**Density of states near the Fermi level and volume per atom for a set of crystals of four elements**

The table lists the density of states near the Fermi level and volume per atom of 13 crystals of four elements, calculated with PBE in GPAW 26.7.0.

```
crystal	DOS within 0.2 eV of the Fermi level (states/eV per atom)	volume per atom (Å³)
CoPtAsI (P3m1)	0.637	19.7
NaGaBiI (P6_3mc)	0.627	45.2
Li2ScVRh4 (R-3m)	0.608	14.0
Ni3Cu2AgSn2 (Pmm2)	0.585	14.5
Hf2V2Si3Ge (Pm)	0.574	15.7
InCuPtSn (F-43m)	0.494	19.1
KTiSeO (Pmm2)	0.458	24.3
HfTiSiC (R3m)	0.414	14.5
ZrNbSiB (R3m)	0.376	15.7
TiNbCN (P4/mmm)	0.374	10.4
TaWSi2Ge2 (P4/mmm)	0.261	15.0
Sr2LiCBr (P4/mmm)	0.220	25.4
LuYBiSb (R3m)	0.153	29.9
```

Of the crystals in the table, CoPtAsI has the highest density of states near the Fermi level (0.637 states/eV per atom) and LuYBiSb the lowest density of states near the Fermi level (0.153 states/eV per atom). Sorting the crystals by density of states near the Fermi level does not produce any clear ordering in volume per atom. A mean density of states near the Fermi level of 0.336 states/eV per atom is found for the 3 crystals that contain carbon, and one of 0.477 states/eV per atom for the rest. PBE usually gives volumes slightly larger than measured, and therefore densities slightly too low.